The following table contains calculated maximum atomic spin moment and Fermi velocity for 6 crystals of space group Cmmm. The calculations used PBEsol as implemented in FLEUR. The structures used here had been relaxed previously with a separate method, PBE.

| crystal | max. spin moment of an atom (μB) | mean Fermi velocity (×10⁵ m/s) |
|---|---|---|
| TaMn | 0.751 | 3.948 |
| Ni3Pd | 0.708 | 2.702 |
| Ni3Cu | 0.621 | 2.640 |
| Ni3Pt | 0.798 | 2.369 |
| CoNi2Pd | 1.907 | 2.337 |
| CoNi2Cu | 1.747 | 2.305 |

The Fermi velocity ranges from 2.305 ×10⁵ m/s for CoNi2Cu to 3.948 ×10⁵ m/s for TaMn. In general, the Fermi velocity is lower where the maximum atomic spin moment is larger. Contrary to this tendency, the Fermi velocity of TaMn (3.948 ×10⁵ m/s) is higher than that of Ni3Cu (2.640 ×10⁵ m/s), even though the maximum atomic spin moment of TaMn (0.751 μB) is larger than that of Ni3Cu (0.621 μB).